Computed ionisation energy, electron affinity and mean nearest-neighbour distance across films with (10-10) faces

Below you'll find ionisation energy, electron affinity and mean nearest-neighbour distance of 14 films with (10-10) faces, as calculated with PBE in Quantum ESPRESSO.

```
crystal	crystal structure	film	ionisation energy (eV)	electron affinity (eV)	mean nearest-neighbour distance (Å)
CaAgP(10-10)	P-62m	12.2 Å	2.6	2.561	2.71
Sc2InN3(10-10)	P-3m1	11.2 Å	3.7	3.419	2.14
Pb3Te2S(10-10)	P-3m1	15.6 Å	4.5	3.993	3.00
MgZnO2(10-10)	R-3m	5.3 Å	4.9	3.771	1.93
InN(10-10)	wurtzite	9.3 Å	5.1	4.793	2.11
GaIn5P6(10-10)	P31m	12.5 Å	5.2	4.036	2.49
CuCl(10-10)	wurtzite	13.3 Å	5.3	4.214	2.28
CsTlI2(10-10)	P-3m1	13.5 Å	5.5	2.626	3.55
HgS(10-10)	wurtzite	11.0 Å	5.6	5.133	2.52
AlN(10-10)	wurtzite	16.3 Å	5.6	2.923	1.87
AlP(10-10)	wurtzite	10.1 Å	5.7	3.858	2.33
CsCdBr3(10-10)	P6_3/mmc	13.7 Å	5.8	2.799	3.01
LaI3(10-10)	P6_3/m	7.9 Å	6.2	3.854	3.30
BN(10-10)	wurtzite	11.1 Å	6.4	2.580	1.51
```

The highest ionisation energy in the table belongs to BN(10-10) at 6.4 eV, and the lowest to CaAgP(10-10) at 2.6 eV. In this table, electron affinity and ionisation energy don't appear to be related in any clear way. Take CaAgP(10-10) and BN(10-10): almost equal in electron affinity, at 2.561 eV and 2.580 eV, but clearly apart in ionisation energy, at 2.6 eV and 6.4 eV.